Here I report calculated mean nearest-neighbour distance, electron affinity and energy above the bulk for 12 sheets that contain tin. All values come from rev-vdW-DF2 calculations carried out in VASP.

| crystal | form | mean nearest-neighbour distance (Å) | electron affinity (eV) | energy above the bulk (J/m²) |
|---|---|---|---|---|
| BaSnF4 | 2 layers | 2.345 | 2.3 | 0.23 |
| SnPb2O3 | single layer | 2.249 | 2.4 | 0.32 |
| V2Sn3O8 | 2 layers | 1.834 | 3.7 | 0.34 |
| SnS | 5 layers | 2.636 | 3.7 | 0.52 |
| SnO | 5 layers | 2.245 | 4.0 | 0.42 |
| CdSnP2S6 | 2 layers | 2.199 | 4.2 | 0.27 |
| GeSnSb4Te8 | single layer | 3.018 | 4.4 | 0.36 |
| GeSnPCl | 2 layers | 2.525 | 4.7 | 0.28 |
| Sn3Se2S4 | single layer | 2.616 | 5.4 | 0.29 |
| NiSnBr6 | 2 layers | 2.555 | 5.5 | 0.22 |
| Sn2Se3S | 2 layers | 2.676 | 5.5 | 0.30 |
| SnF4 | 2 layers | 1.968 | 7.4 | 0.37 |

In these data, knowing the mean nearest-neighbour distance of a crystal says little about its electron affinity. At the upper end of the mean nearest-neighbour distance values lies GeSnSb4Te8 with 3.018 Å. At the lower end lies V2Sn3O8 with 1.834 Å.